For 12 point defects in crystals that contain oxygen, the maximum atomic spin moment and maximum gap near the Fermi level below were computed with r2SCAN using the unnamed plane-wave code. The crystal structures were relaxed beforehand with PBEsol.

```
crystal     crystal structure                                                                 defect  max. spin moment of an atom (μB)  max. gap near the Fermi level (eV)
SrTiO3                 P4/mmm  Ti vacancy, +1.5% biaxial strain in the (001) plane, cell of 29 atoms                             0.443                                 2.5
Gd2O3                    Ia-3                                              Y-doped, cell of 40 atoms                             6.853                                 3.8
MgZnO2                   Cmmm                                           Zn vacancy, cell of 31 atoms                             0.358                                 2.5
SnSiO4                     P2                             Sn vacancy (site 1 of 2), cell of 35 atoms                             0.319                                 2.4
TiNi4SiO8               F-43m                                             Bi-doped, cell of 28 atoms                             1.637                                 1.8
AlGa3O6                    Cm                                           Al vacancy, cell of 39 atoms                             0.590                                 2.7
NbAlO4                   Pnc2                                    Nb-on-Al antisite, cell of 48 atoms                             0.446                                 3.1
YNbO4                    P2/c                                                                12.5% N                             0.525                                 1.8
AlIn2Cu3O6               C2/m                                             Zn-doped, cell of 36 atoms                             0.124                                 1.1
HfTiO4                   P2_1                                           Ti vacancy, cell of 23 atoms                             0.906                                 2.0
Mg3Zn2O5                 R-3m                                           Zn vacancy, cell of 39 atoms                             0.207                                 3.7
Mg2Zn3CdO6                 R3                             Mg vacancy (site 2 of 2), cell of 23 atoms                             0.365                                 1.5
```

Y-doped Gd2O3 has the largest maximum atomic spin moment in the table, 6.853 μB, and Zn-doped AlIn2Cu3O6 the smallest, 0.124 μB. No clear link between maximum atomic spin moment and maximum gap near the Fermi level appears in these values.